# The Young's modulus, Poisson's ratio, elastic constant C44 and density of crystals of three elements

Calculations with SevenNet-l3i5 in SevenNet give the Young's modulus, Poisson's ratio, elastic constant C44 and density of the 10 crystals of three elements listed below.

```
crystal            Young's modulus (GPa)  Poisson's ratio  C44 (GPa)  density (g/cm³)
AlCo6Mo (P-6m2)                   175.62             0.36         70            8.641
ScAuO2 (R-3m)                      96.69             0.38         19            7.968
In2TeO2 (I4/mmm)                   45.81             0.39          7            7.448
Mn2FeSi (Heusler)                 209.58             0.34        162            7.328
Cd3SiO (Pm-3m)                     27.54             0.43          2            6.661
Sn3Te2S (P-3m1)                    55.72             0.29         35            5.981
ScCuTe2 (P3m1)                     46.54             0.36         16            5.749
AlIn4Sb5 (R3m)                     35.18             0.35         11            5.156
KBiF4 (R-3m)                       53.17             0.29         20            5.062
Nb3Al3N8 (P-6)                     92.20             0.39         34            3.895
```

The elastic constant C44 ranges from 2 GPa for Cd3SiO to 162 GPa for Mn2FeSi. The Young's modulus and the elastic constant C44 tend to rise together: a higher Young's modulus usually comes with a higher elastic constant C44. Compare ScAuO2 with Sn3Te2S: a higher Young's modulus for ScAuO2 (96.69 GPa against 55.72 GPa) comes with a lower elastic constant C44 (19 GPa against 35 GPa).